Calculations with PET-OMAD-S in UPET 0.3.1 give the surface energy and mean nearest-neighbour distance listed below for 8 films with (001) faces.

| crystal | crystal structure | film | surface energy (J/m²) | mean nearest-neighbour distance (Å) |
|---|---|---|---|---|
| PdPtTe4(001) | P2_1/c | 9.9 Å | 0.335 | 2.69 |
| Ag(001) | fcc | 8.2 Å | 1.151 | 2.84 |
| NiSi(001) | P2_13 | 6.8 Å | 1.022 | 2.31 |
| PbSe(001) | rock salt | 12.5 Å | 0.205 | 2.86 |
| ZrPtSi(001) | Pnma | 3.8 Å | 2.194 | 2.49 |
| BaF2(001) | Pnma | 12.0 Å | 0.434 | 2.57 |
| ScN(001) | rock salt | 6.7 Å | 1.372 | 2.18 |
| HfC(001) | rock salt | 20.7 Å | 1.907 | 2.27 |

Among these crystals, the surface energy of ZrPtSi(001) is the highest, at 2.194 J/m². That of PbSe(001) is the lowest, at 0.205 J/m². On the whole, a larger mean nearest-neighbour distance goes together with a lower surface energy in this table.

An exception is found in Ag(001) and BaF2(001): although the mean nearest-neighbour distance of Ag(001) is larger (2.84 Å against 2.57 Å), its surface energy is higher than that of BaF2(001) (1.151 J/m² against 0.434 J/m²). Although the mean nearest-neighbour distance of Ag(001) (2.84 Å) is close to that of PbSe(001) (2.86 Å), their surface energy differs clearly: 1.151 J/m² against 0.205 J/m².